Listed below are 9 crystals of space group C2/m that contain sulfur with their minimum optical phonon frequency, Poisson's ratio and shear modulus, each worked out in UPET with PET-OMat-S.

```json
[
  {"crystal": "FeCo2S4", "min. optical phonon at Γ (cm⁻¹)": 130.2, "Poisson's ratio": 0.219, "shear modulus (GPa)": 56.78},
  {"crystal": "Mg5SeS4", "min. optical phonon at Γ (cm⁻¹)": 106.0, "Poisson's ratio": 0.222, "shear modulus (GPa)": 48.75},
  {"crystal": "Ge6Te2Se3S", "min. optical phonon at Γ (cm⁻¹)": -123.5, "Poisson's ratio": 0.162, "shear modulus (GPa)": 24.78},
  {"crystal": "Pt2MoSnS8", "min. optical phonon at Γ (cm⁻¹)": -94.1, "Poisson's ratio": 0.268, "shear modulus (GPa)": 23.15},
  {"crystal": "Cd6Te3Se2S", "min. optical phonon at Γ (cm⁻¹)": -39.8, "Poisson's ratio": 0.310, "shear modulus (GPa)": 22.61},
  {"crystal": "Cd4Te2SeS", "min. optical phonon at Γ (cm⁻¹)": -38.8, "Poisson's ratio": 0.313, "shear modulus (GPa)": 22.23},
  {"crystal": "Sr3Ru2S7", "min. optical phonon at Γ (cm⁻¹)": -104.1, "Poisson's ratio": 0.357, "shear modulus (GPa)": 19.51},
  {"crystal": "TaPb2BiS6", "min. optical phonon at Γ (cm⁻¹)": -75.0, "Poisson's ratio": 0.358, "shear modulus (GPa)": 18.41},
  {"crystal": "Ag2GePbS4", "min. optical phonon at Γ (cm⁻¹)": -76.6, "Poisson's ratio": 0.374, "shear modulus (GPa)": 18.17}
]
```

Looking down the Poisson's ratio column, the largest value belongs to Ag2GePbS4 (0.374) and the smallest to Ge6Te2Se3S (0.162). If you sort the crystals by Poisson's ratio, the shear modulus generally falls as you go, if not at every single step. FeCo2S4 goes against this: its Poisson's ratio is higher than that of Ge6Te2Se3S (0.219 against 0.162), yet its shear modulus is higher (56.78 GPa against 24.78 GPa). If we split the table, the 4 crystals that contain selenium come to a mean Poisson's ratio of 0.252, against 0.315 for all others. A quick reminder about the phonon frequencies listed here: a negative entry marks an imaginary frequency, and that tells us the structure is not stable in this form.